### Volume per atom and density calculated for crystals that contain antimony

In this example, 11 crystals that contain antimony are compared. Their volume per atom and density were calculated with SevenNet-l3i5+D3(BJ), using SevenNet. The mean atomic mass in the table is not a result of the calculations. It follows directly from the formula.

| crystal | mean atomic mass (u) | volume per atom (Å³) | density (g/cm³) |
|---|---|---|---|
| ScSbO4 (I-4) | 38.45 | 26.10 | 2.45 |
| AlSbO4 (P3_221) | 35.46 | 14.78 | 3.98 |
| Na3SbSe4 (I-43m) | 63.33 | 24.28 | 4.33 |
| Al2In2Sb2AsP (Pm) | 79.13 | 28.19 | 4.66 |
| CuSbBr2F2 (Pmn2_1) | 63.85 | 19.69 | 5.38 |
| Sb4Se3S3 (Pmn2_1) | 82.01 | 25.12 | 5.42 |
| Ba2LaSbO6 (Fm-3m) | 63.13 | 16.39 | 6.40 |
| BiSbTe2S (R3m) | 123.60 | 29.37 | 6.99 |
| InBi2SbTe4S2 (Pm) | 122.91 | 28.95 | 7.05 |
| BiSbTe2Se (Pm) | 132.98 | 30.80 | 7.17 |
| LuScNi2Sb2 (R3m) | 96.81 | 19.11 | 8.41 |

The largest volume per atom in the table is found for BiSbTe2Se (30.80 Å³), and the smallest volume per atom for AlSbO4 (14.78 Å³). As a rule, crystals with a higher mean atomic mass are seen to have a larger volume per atom as well, although there are exceptions.

The trend does not hold everywhere. Compared with ScSbO4, LuScNi2Sb2 has a higher mean atomic mass (96.81 u against 38.45 u), but its volume per atom is smaller (19.11 Å³ against 26.10 Å³). When the mean volume per atom is taken separately, 29.71 Å³ is obtained for the 3 crystals that contain bismuth and 21.71 Å³ for the others. If Na3SbSe4 is compared with Ba2LaSbO6, almost equal values of mean atomic mass are found, 63.33 u and 63.13 u. The volume per atom is clearly different, though: 24.28 Å³ and 16.39 Å³.